We calculate the longitudinal speed of sound, density, Poisson's ratio and shear modulus of 15 crystals of space group R3c with PET-OMat-S in UPET 0.3.1, and the table below gives the results.

```
crystal  longitudinal speed of sound (km/s)  density (g/cm³)  Poisson's ratio  shear modulus (GPa)
RuBiO3                                4.744             9.62            0.333                 54.1
Au3PS3                                2.314             7.64            0.386                  7.6
LiTaO3                                5.735             7.24            0.221                 85.3
Zr3CN                                 6.773             6.64            0.269                 96.4
CoSnO3                                6.389             6.43            0.309                 72.6
Ag3BiS3                               2.265             6.31            0.349                  7.5
MnSnO3                                6.402             5.98            0.299                 70.2
TiInO3                                5.621             5.84            0.313                 50.2
MnGeO3                                7.134             5.62            0.269                 90.5
ZrMnO3                                6.920             5.14            0.321                 65.0
NaNbO3                                6.051             4.32            0.309                 43.8
Cu3PS3                                4.156             4.26            0.302                 20.8
TiAlO3                                8.600             4.18            0.301                 88.0
MgSiO3                               10.112             3.86            0.239                135.5
K3NbSe4                               2.772             3.22            0.270                  7.8
```

In most cases, a higher shear modulus goes with a higher longitudinal speed of sound. LiTaO3 and ZrMnO3 go against this tendency: LiTaO3 has the higher shear modulus (85.3 GPa against 65.0 GPa), yet its longitudinal speed of sound is lower, 5.735 km/s against 6.920 km/s. The tendency fails for RuBiO3 and NaNbO3 too. Here RuBiO3 reaches the higher shear modulus (54.1 GPa against 43.8 GPa), and yet the longitudinal speed of sound of RuBiO3 is lower than that of NaNbO3, at 4.744 km/s compared with 6.051 km/s. Of all entries, MgSiO3 shows the highest longitudinal speed of sound (10.112 km/s) and Ag3BiS3 the lowest longitudinal speed of sound (2.265 km/s).